Table lists 7 arsenic-doped crystals that contain sulfur with distance to the site's neighbours and gap between filled and empty levels, calculated with r2SCAN+D4 in the unnamed code.

| crystal | crystal structure | defect | mean distance to neighbours (Å) | gap between filled and empty levels (eV) |
|---|---|---|---|---|
| AlGaCu2S4 | I-42m | As-doped, cell of 32 atoms | 2.350 | 0.000 |
| CaCu2S2 | P-3m1 | As-doped, cell of 45 atoms | 2.373 | 0.000 |
| GaS | R-3m | As-doped, +2.4% biaxial strain in the (0001) plane, cell of 64 atoms | 2.410 | 0.000 |
| Ga2S3 | Cc | As-doped, cell of 40 atoms | 2.417 | 0.425 |
| BaAl2Se2S2 | Cccm | As-doped, cell of 28 atoms | 2.443 | 0.616 |
| CuInS2 | I-42d | As-doped, cell of 32 atoms | 2.593 | 0.572 |
| Bi2Te2S | R-3m | As-doped, cell of 35 atoms | 2.963 | 0.683 |

Where the gap between filled and empty levels is larger, the distance to the site's neighbours is mostly larger too. As-doped BaAl2Se2S2 vs As-doped CuInS2: the gap between filled and empty levels of As-doped BaAl2Se2S2 is larger (0.616 eV vs 0.572 eV), its distance to the site's neighbours smaller (2.443 Å vs 2.593 Å). Contrary to the trend. Mean distance to the site's neighbours: 2.392 Å for the 3 crystals that contain gallium, 2.593 Å for the others.